# Calculated lattice parameter c, shear modulus and elastic constant C44 for crystals with the wurtzite structure

For 11 crystals with the wurtzite structure, the table gives the lattice parameter c, shear modulus and elastic constant C44. These values come from calculations with PET-OMat-S+D3(BJ), carried out in UPET 0.3.1.

| crystal | c (Å) | shear modulus (GPa) | C44 (GPa) |
|---|---|---|---|
| InP | 6.824 | 31.09 | 26.3 |
| GaN | 5.205 | 115.51 | 100.0 |
| MgO | 5.039 | 42.00 | 60.3 |
| CdTe | 7.551 | 12.22 | 10.3 |
| AlN | 4.972 | 123.56 | 110.7 |
| InAs | 7.092 | 24.65 | 21.0 |
| ZnTe | 7.060 | 20.46 | 16.6 |
| InSb | 7.586 | 16.72 | 13.7 |
| BN | 4.202 | 387.45 | 329.5 |
| ZnO | 5.266 | 43.44 | 40.7 |
| HgTe | 7.589 | 12.96 | 11.0 |

As a rule, though not a strict one, the crystals with a higher shear modulus are also those with a higher elastic constant C44. One exception is ZnO compared with MgO. Although the shear modulus of ZnO is higher, at 43.44 GPa against 42.00 GPa, its elastic constant C44 of 40.7 GPa is lower than the 60.3 GPa of MgO.